## Calculated density, formation energy and mean nearest-neighbour distance for crystals of space group P-3m1

The following table gives density, formation energy and mean nearest-neighbour distance for 12 crystals of space group P-3m1, as calculated by GPAW at the LDA level.

| crystal | density (g/cm³) | formation energy (eV/atom) | mean nearest-neighbour distance (Å) |
|---|---|---|---|
| Bi2SbS3 | 7.708 | −0.21 | 2.87 |
| Ba2TiSbS6 | 4.593 | −1.40 | 2.62 |
| HfPtSe4 | 8.865 | −0.86 | 2.56 |
| Sn3C | 6.714 | 0.72 | 2.52 |
| ZnHgPt2Si4 | 9.301 | −0.18 | 2.48 |
| LiFeS2 | 3.933 | −0.93 | 2.32 |
| NaCu2Au2P4 | 6.705 | 0.00 | 2.32 |
| Zr2TaC3 | 9.372 | −0.90 | 2.26 |
| Hf3CN2 | 13.908 | −1.81 | 2.24 |
| In2Ge2O5 | 6.529 | −1.32 | 2.21 |
| Ta3WN4 | 15.912 | −1.27 | 2.18 |
| TaAl5Si2C4 | 4.924 | −0.02 | 2.16 |

No clear dependence of mean nearest-neighbour distance on density is apparent in these data. Among the crystals listed, density is highest for Ta3WN4 and lowest for LiFeS2, with 15.912 g/cm³ and 3.933 g/cm³ respectively. The 3 crystals that contain sulfur have a mean density of 5.411 g/cm³. For the others, the mean is 9.137 g/cm³.

Densities from LDA are usually slightly too high, because its volumes are slightly smaller than measured.